### The minimum optical phonon frequency, minimum direct gap and isotopically pure lattice thermal conductivity at 300 K of crystals that contain tin from calculation

The following table gives 6 crystals that contain tin together with their minimum optical phonon frequency, minimum direct gap and isotopically pure lattice thermal conductivity at 300 K, as obtained from r2SCAN calculations run in the unnamed code.

```
crystal,structure,min. optical phonon at Γ (cm⁻¹),minimum direct gap (eV),"lattice thermal conductivity at 300 K, single isotopes (W/(m K))"
ZnSnSb2,I-42d,49,0.176,13.00
ZnSnAs2,I-42d,66,0.332,17.79
ZnSnN2,I-42d,141,0.389,54.37
Si3Sn,R3m,83,0.638,61.17
ZnSnP2,I-42d,86,1.252,43.22
SnS,Pnma,39,1.480,2.78
```

If you compare the isotopically pure lattice thermal conductivity at 300 K with the minimum direct gap crystal by crystal, no clear trend appears.